Point defects in crystals that contain cadmium: calculated change in volume per atom and maximum gap near the Fermi level

Here we look at 13 point defects in crystals that contain cadmium. Their change in volume per atom and maximum gap near the Fermi level, as listed below, are results of calculations with r2SCAN, performed in VASP 6.6.1.

```
crystal,crystal structure,defect,change in volume (%),max. gap near the Fermi level (eV)
CdS,rock salt,12.5% Sb,2.272,0.25
Cd2TeSe,R3m,"Au-doped, cell of 28 atoms",-1.078,0.36
CdAs2,I4_122,"Se-doped, cell of 24 atoms",1.162,0.46
ZnCdO2,P3m1,11.1% Mg,-0.019,0.51
MgZn3Cd4O8,Pm,25% Ga,-3.168,0.52
CdTe,P3_121,"Se-doped, cell of 24 atoms",-1.652,0.54
CdHg5Te6,P1,8.33% Bi,-0.901,0.56
ZnIn4CdO8,F-43m,12.5% N,0.677,0.66
Zn3CdTe2Se2,Cmm2,"Ga-doped, cell of 32 atoms",-0.341,0.96
Zn2Cd3Te5,Imm2,10% Cl,1.454,1.01
CaCd2P2,P-3m1,"K-doped, cell of 30 atoms",1.504,1.32
Al2CdSe4,I-4,"Au-doped, cell of 35 atoms",-0.498,1.66
Ga2CdSe4,I-4,"Zn-doped, cell of 35 atoms",-0.477,1.89
```

For the crystals listed, change in volume per atom and maximum gap near the Fermi level appear to be unrelated.